The following table gathers 10 films that contain oxygen. For each of them, the band gap, electron affinity and ionisation energy were obtained by calculation with HSE06@PBE in GPAW. The geometry of each crystal comes from an earlier relaxation with PBEsol, which is a different method from the one used here.

\begin{tabular}{lrrrrr}
\hline
crystal & crystal structure & film & band gap (eV) & electron affinity (eV) & ionisation energy (eV) \\
\hline
SnSiO4(110) & C222\_1 & 10.2 Å & 4.24 & 5.5 & 9.7 \\
GeSnO4(001) & P2\_1/c & 10.2 Å & 2.63 & 6.0 & 8.7 \\
Sn3PbO8(100) & Cmmm & 10.2 Å & 1.66 & 6.8 & 8.4 \\
Al2O3(001) & C2/m & 21.9 Å & 4.71 & 3.2 & 7.9 \\
MgGeO3(100) & Pnma & 10.3 Å & 3.75 & 4.0 & 7.7 \\
GaInO3(10-10) & P6\_3/mmc & 5.8 Å & 2.87 & 4.7 & 7.6 \\
MgZn2O3(010) & Imm2 & 4.8 Å & 3.61 & 3.8 & 7.4 \\
ZrO2(001) & I4\_1/amd & 8.0 Å & 5.26 & 1.9 & 7.1 \\
LiYO2(010) & P2\_1/c & 6.1 Å & 4.31 & 1.5 & 5.8 \\
SrLaGaO4(100) & I4mm & 9.6 Å & 4.10 & 1.5 & 5.6 \\
\hline
\end{tabular}

The highest ionisation energy in the table belongs to SnSiO4(110) (9.7 eV), the lowest to SrLaGaO4(100) (5.6 eV). As a broad tendency, the crystals with the higher ionisation energy are also those with the larger electron affinity, but the tendency admits exceptions. The tendency does not hold for SnSiO4(110) and Sn3PbO8(100). Here the crystal with the higher ionisation energy, SnSiO4(110) (9.7 eV against 8.4 eV), has the smaller electron affinity: 5.5 eV against 6.8 eV. Al2O3(001) and GaInO3(10-10) also do not follow the tendency. With 7.9 eV, the ionisation energy of Al2O3(001) is higher than the 7.6 eV of GaInO3(10-10), while the electron affinity of Al2O3(001), 3.2 eV, is smaller than that of GaInO3(10-10), 4.7 eV. The 3 crystals that contain tin have a mean ionisation energy of 8.9 eV, the others one of 7.0 eV.